Computed distance to the site's neighbours and change in volume per atom for a set of point defects in crystals that contain antimony

This table contains calculated distance to the site's neighbours and change in volume per atom for 16 point defects in crystals that contain antimony. Method: PET-OMat-S+D3(BJ). Code: UPET.

| crystal | crystal structure | defect | mean distance to neighbours (Å) | change in volume (%) |
|---|---|---|---|---|
| Sb2S3 | R-3m | I-doped, cell of 35 atoms | 3.17 | 4.7 |
| NbFeSb | half-Heusler | 25% Zr | 2.62 | 2.2 |
| CoSb3 | Im-3 | Pd-doped, cell of 32 atoms | 2.63 | 1.9 |
| In2SbP | Pmm2 | 25% Te | 2.91 | 1.4 |
| TaSbO5 | Pm | Sn-doped, cell of 28 atoms | 2.05 | 1.4 |
| In2SbAs | P-4m2 | 12.5% Sn | 2.69 | 1.0 |
| AlGaSbAs | Pmm2 | Cd-doped, cell of 32 atoms | 2.69 | 0.9 |
| La2AgIrSb2 | R3m | Mg-doped, cell of 24 atoms | 3.04 | 0.9 |
| CuSbS2 | Pnma | Ti-doped, cell of 32 atoms | 2.36 | 0.5 |
| Al2Ga4Sb5As | P3m1 | Sn-doped, cell of 48 atoms | 2.60 | 0.1 |
| Al2GaIn2Sb5 | Cm | 16.7% Hg | 2.78 | -0.3 |
| Al4B2Sb3As3 | P3m1 | Sn-doped, cell of 36 atoms | 2.58 | -0.3 |
| SbI3 | R-3 | Ge-doped, −0.5% biaxial strain in the (0001) plane, cell of 32 atoms | 2.98 | -0.3 |
| BiSb3Te3Se3 | R3m | As-doped, cell of 30 atoms | 2.79 | -1.2 |
| BiSbTe3 | R3m | Ti-doped, cell of 35 atoms | 2.84 | -1.3 |
| NaMgSb | P4/nmm | Li-doped, cell of 24 atoms | 3.16 | -1.5 |

The change in volume per atom is largest for I-doped Sb2S3 and smallest for Li-doped NaMgSb, at 4.7 % and -1.5 % respectively. The change in volume per atom does not follow the distance to the site's neighbours in any consistent way here.